# Density of states near the Fermi level, maximum atomic spin moment and Fermi velocity across crystals that contain manganese

The rows hold 9 crystals that contain manganese. Their density of states near the Fermi level, maximum atomic spin moment and Fermi velocity are calculated values, obtained with r2SCAN in GPAW 26.7.0.

| crystal | structure | DOS within 0.2 eV of the Fermi level (states/eV per atom) | max. spin moment of an atom (μB) | mean Fermi velocity (×10⁵ m/s) |
|---|---|---|---|---|
| MnNi3 | P-6m2 | 0.90 | 3.541 | 3.2 |
| MnCo3 | P-6m2 | 0.86 | 3.368 | 2.7 |
| MnRh | CsCl type | 0.83 | 3.666 | 4.0 |
| MnZn | CsCl type | 0.47 | 3.777 | 6.4 |
| MnSb | NiAs type | 0.40 | 3.748 | 5.8 |
| MnBi | NiAs type | 0.36 | 3.971 | 6.9 |
| MnAlAu2 | Heusler | 0.35 | 3.973 | 9.4 |
| MnPd2Sb | Heusler | 0.33 | 4.130 | 6.8 |
| MnSi2 | I4/mmm | 0.20 | 1.157 | 4.9 |

Where the maximum atomic spin moment is larger, the Fermi velocity is mostly higher too. Compare MnNi3 with MnSi2. The maximum atomic spin moment is 3.541 μB for MnNi3 and 1.157 μB for MnSi2. The Fermi velocity is 3.2 ×10⁵ m/s and 4.9 ×10⁵ m/s. So MnNi3 has the larger maximum atomic spin moment and yet the lower Fermi velocity. No crystal in the table exceeds MnPd2Sb in maximum atomic spin moment, at 4.130 μB. None falls below MnSi2, at 1.157 μB.